## Results for point defects in crystals that contain sulfur: change in volume per atom, substitution energy and distance to the site's neighbours

Calculations with PET-MAD-S 1.6, run in UPET 0.3.1, provide the change in volume per atom, substitution energy and distance to the site's neighbours of the 9 point defects in crystals that contain sulfur below.

```json
[
  {"crystal": "CaPbS2", "crystal structure": "R-3m", "defect": "Se-doped, cell of 28 atoms", "change in volume (%)": 0.79, "substitution energy (eV)": 0.23, "mean distance to neighbours (Å)": 2.9882},
  {"crystal": "Cd3SeS2", "crystal structure": "Cm", "defect": "Te-doped, cell of 36 atoms", "change in volume (%)": 1.16, "substitution energy (eV)": 0.58, "mean distance to neighbours (Å)": 2.7734},
  {"crystal": "ZnCd2Hg3Te3S3", "crystal structure": "Cm", "defect": "Se-doped, cell of 36 atoms", "change in volume (%)": 0.69, "substitution energy (eV)": -0.10, "mean distance to neighbours (Å)": 2.4449},
  {"crystal": "HgS", "crystal structure": "zinc blende", "defect": "Se-doped, cell of 32 atoms", "change in volume (%)": 0.81, "substitution energy (eV)": -0.03, "mean distance to neighbours (Å)": 2.6643},
  {"crystal": "CdHgTeS", "crystal structure": "R3m", "defect": "I-doped, cell of 28 atoms", "change in volume (%)": 3.58, "substitution energy (eV)": -0.34, "mean distance to neighbours (Å)": 3.1844},
  {"crystal": "SnPb2TeS2", "crystal structure": "P3m1", "defect": "Bi-doped, cell of 24 atoms", "change in volume (%)": 2.88, "substitution energy (eV)": 2.06, "mean distance to neighbours (Å)": 3.1458},
  {"crystal": "SnPbSeS", "crystal structure": "R3m", "defect": "Bi-doped, cell of 28 atoms", "change in volume (%)": 1.15, "substitution energy (eV)": 0.43, "mean distance to neighbours (Å)": 2.9178},
  {"crystal": "CdS", "crystal structure": "zinc blende", "defect": "Re-doped, cell of 32 atoms", "change in volume (%)": -1.52, "substitution energy (eV)": 4.39, "mean distance to neighbours (Å)": 2.2841},
  {"crystal": "Mo6SnS8", "crystal structure": "R-3", "defect": "Cl-doped, cell of 30 atoms", "change in volume (%)": 0.59, "substitution energy (eV)": -0.43, "mean distance to neighbours (Å)": 2.4806}
]
```

I-doped CdHgTeS shows the largest change in volume per atom in the table, at 3.58 %, while Re-doped CdS shows the smallest change in volume per atom, at -1.52 %. A larger change in volume per atom generally goes along with a larger distance to the site's neighbours in this table, although the trend is not strict. Against the trend, the distance to the site's neighbours of Te-doped Cd3SeS2 is smaller than that of Se-doped CaPbS2, 2.7734 Å against 2.9882 Å, although its change in volume per atom is larger, 1.16 % against 0.79 %. The defect energies apply to neutral defects, with atoms exchanged with the pure elements.